The following values of distance to the site's neighbours and maximum atomic spin moment were calculated for 15 point defects in crystals that contain selenium with PBE, using VASP 6.6.1.

| crystal | crystal structure | defect | mean distance to neighbours (Å) | max. spin moment of an atom (μB) |
|---|---|---|---|---|
| Mo2TeSeS2 | – | 25% Fe, sheet | 2.45 | 1.91 |
| Tl3AsSe3 | R3m | I-doped, cell of 28 atoms | 3.45 | 0.17 |
| Mg2SeS | P3m1 | Sb-doped, cell of 36 atoms | 2.77 | 0.26 |
| Cd2SeS | P3m1 | Sb-doped, cell of 36 atoms | 2.81 | 0.22 |
| NbTl3Se4 | I-43m | Mo-doped, cell of 32 atoms | 2.38 | 0.68 |
| Mg3Se2S | P3m1 | Sb-doped, cell of 24 atoms | 2.79 | 0.27 |
| ZnSe | wurtzite | 12.5% Fe, +2% biaxial strain in the (0001) plane | 2.48 | 3.30 |
| BiSbSe3 | – | 14.3% Mn, sheet | 2.65 | 3.73 |
| Li4PbSe2I2 | P4/mmm | Te-doped, cell of 36 atoms | 2.85 | 0.07 |
| CrAgSe2 | R3m | Cl-doped, cell of 28 atoms | 2.99 | 3.09 |
| WSeS | – | Bi-doped, sheet, cell of 36 atoms | 2.90 | 0.15 |
| GeSnSe4 | I-4 | Ga-doped, cell of 30 atoms | 2.45 | 0.07 |
| Mn3CdSe4 | P3m1 | 25% Bi, +2.4% biaxial strain in the (0001) plane | 2.81 | 4.37 |
| MgZnSe2 | P-4m2 | 25% Fe | 2.48 | 3.31 |
| FeSe | NiAs type | 12.5% As | 2.51 | 2.25 |

For the 5 crystals that contain sulfur, the mean maximum atomic spin moment is 0.56 μB. For the remaining crystals it is 2.10 μB. The distance to the site's neighbours varies without clear dependence on the maximum atomic spin moment in this table.